### Crystals that contain lanthanum compared by volume per atom and formation energy

Calculations with PW91 in VASP give the volume per atom and formation energy of 9 crystals that contain lanthanum, collected in the table below. Unlike the other columns, the mean atomic mass needs no calculation, since the formula alone fixes it.

| crystal | volume per atom (Å³) | formation energy (eV/atom) | mean atomic mass (u) |
|---|---|---|---|
| LaScO3 (P3m1) | 14.135 | -3.438 | 46.4 |
| LaYV2O8 (I-4m2) | 14.536 | -3.121 | 38.1 |
| Sr2LaRuO6 (R-3) | 15.051 | -2.467 | 51.1 |
| LaNi2Si (R-3m) | 17.640 | -0.667 | 71.1 |
| LaRu2P2 (I4/mmm) | 17.896 | -1.044 | 80.6 |
| LaCu2Si (R-3m) | 18.826 | -0.392 | 73.5 |
| LaPd2Si (R-3m) | 20.437 | -0.824 | 95.0 |
| LaPdBiSb (P4/nmm) | 27.077 | -0.850 | 144.0 |
| LaAgBiSb (P4/nmm) | 27.930 | -0.700 | 144.4 |

By and large, the larger the volume per atom, the higher the mean atomic mass. Not every pair fits. With a volume per atom of 14.536 Å³, LaYV2O8 is ahead of LaScO3 at 14.135 Å³, but its mean atomic mass of 38.1 u is lower than the 46.4 u of LaScO3. On average, the volume per atom comes to 14.574 Å³ for the 3 crystals that contain oxygen, and to 21.634 Å³ for the rest.